The table below lists the Fermi velocity, lattice parameter a and density of states near the Fermi level of 7 crystals of space group P4/mmm that contain platinum, all calculated with SCAN+rVV10 in VASP 6.6.1.

| crystal | mean Fermi velocity (×10⁵ m/s) | a (Å) | DOS within 0.2 eV of the Fermi level (states/eV per atom) |
|---|---|---|---|
| AlPt | 10.557 | 3.00 | 0.312 |
| MgNbPt2 | 6.603 | 2.84 | 0.338 |
| MgTaPt2 | 7.133 | 2.83 | 0.335 |
| Pt3Ru | 4.187 | 2.71 | 1.122 |
| FePt | 5.737 | 2.69 | 0.578 |
| PtRu | 5.471 | 2.68 | 1.216 |
| CoPt | 4.850 | 2.64 | 0.704 |

The Fermi velocity and the density of states near the Fermi level mostly ran in opposite directions: crystals with a higher Fermi velocity generally showed a lower density of states near the Fermi level. Comparing PtRu with Pt3Ru went against the tendency: the Fermi velocity of PtRu was higher (5.471 ×10⁵ m/s against 4.187 ×10⁵ m/s), yet its density of states near the Fermi level was higher (1.216 states/eV per atom against 1.122 states/eV per atom). The highest Fermi velocity in the table was found for AlPt (10.557 ×10⁵ m/s), the lowest Fermi velocity for Pt3Ru (4.187 ×10⁵ m/s).